The values of distance to the site's neighbours and maximum gap near the Fermi level shown here for 12 antimony-doped crystals come from PBEsol calculations carried out in GPAW.

```
crystal     crystal structure                                                                defect  mean distance to neighbours (Å)  max. gap near the Fermi level (eV)
SiGeO4                   Cmmm                                            Sb-doped, cell of 24 atoms                             2.03                               1.546
SiGe3O8                  Cmmm                                            Sb-doped, cell of 24 atoms                             2.03                               1.238
Si3Ge3N8                  P-6                                            Sb-doped, cell of 28 atoms                             2.04                               1.846
SiC                    P6_3mc                                            Sb-doped, cell of 32 atoms                             2.06                               1.935
SiGe5Sn3C9               P31m                                            Sb-doped, cell of 36 atoms                             2.11                               0.717
CaH2                     Pnma                                            Sb-doped, cell of 24 atoms                             2.48                               1.054
Si2Ge                   P-3m1                                            Sb-doped, cell of 24 atoms                             2.59                               0.327
GaAs              zinc blende                                            Sb-doped, cell of 32 atoms                             2.60                               0.303
GeSe2                    Fdd2                                            Sb-doped, cell of 36 atoms                             2.71                               0.499
Ge4SnTe4Se                 Cm                                            Sb-doped, cell of 30 atoms                             2.86                               0.231
GeTe                      R3m  Sb-doped, +1.6% biaxial strain in the (0001) plane, cell of 32 atoms                             2.92                               0.278
MgCdTe2                   R3m    Sb-doped, −2% biaxial strain in the (0001) plane, cell of 28 atoms                             2.99                               1.209
```

The distance to the site's neighbours and the maximum gap near the Fermi level run roughly against each other in this table, in that a larger distance to the site's neighbours usually comes with a smaller maximum gap near the Fermi level. This does not hold for Sb-doped MgCdTe2 and Sb-doped Si2Ge. The distance to the site's neighbours of Sb-doped MgCdTe2 is larger (2.99 Å against 2.59 Å), but its maximum gap near the Fermi level of 1.209 eV is larger than the 0.327 eV of Sb-doped Si2Ge. Sb-doped SiC and Sb-doped SiGe3O8 go against the tendency as well. With 2.06 Å, Sb-doped SiC has the larger distance to the site's neighbours (the figure for Sb-doped SiGe3O8 is 2.03 Å), but at 1.935 eV its maximum gap near the Fermi level is larger than that of Sb-doped SiGe3O8, 1.238 eV. Sb-doped SiGe3O8 and Sb-doped SiC have almost the same distance to the site's neighbours (2.03 Å and 2.06 Å), but their maximum gap near the Fermi level differs clearly: 1.238 eV against 1.935 eV.